Listed here are 10 crystals of space group R3 that contain oxygen with their degree of spin polarisation near the Fermi level and density of states near the Fermi level, as calculated with PBEsol in Quantum ESPRESSO.

```
crystal    degree of spin polarisation (%)  DOS within 0.2 eV of the Fermi level (states/eV per atom)
CdCuSn2O6                            99.59                                                      0.345
Ti2MnCoO6                            96.69                                                      0.404
V2CoRuO6                             98.44                                                      0.510
TiRu2BiO6                            60.91                                                      0.513
VIn3O6                               96.05                                                      0.514
TiMnCo2O6                           100.00                                                      0.607
FeRuBi2O6                            30.20                                                      0.619
Al2FeRuO6                             0.34                                                      0.705
Fe3TeO6                              41.59                                                      0.713
Fe3SbO6                              19.72                                                      0.718
```

On the whole, the density of states near the Fermi level is lower where the degree of spin polarisation near the Fermi level is higher. Compare TiMnCo2O6 and Ti2MnCoO6. Although the degree of spin polarisation near the Fermi level of TiMnCo2O6 (100.00 %) is higher than that of Ti2MnCoO6 (96.69 %), the density of states near the Fermi level of TiMnCo2O6 (0.607 states/eV per atom) is higher than that of Ti2MnCoO6 (0.404 states/eV per atom). The degree of spin polarisation near the Fermi level ranges from 0.34 % for Al2FeRuO6 to 100.00 % for TiMnCo2O6. A near match in degree of spin polarisation near the Fermi level (99.59 % for CdCuSn2O6, 100.00 % for TiMnCo2O6) does not bring a match in density of states near the Fermi level, which is 0.345 states/eV per atom and 0.607 states/eV per atom respectively.

Calculations of this kind do not show whether all of these crystals can be made, and some of them exist only on paper.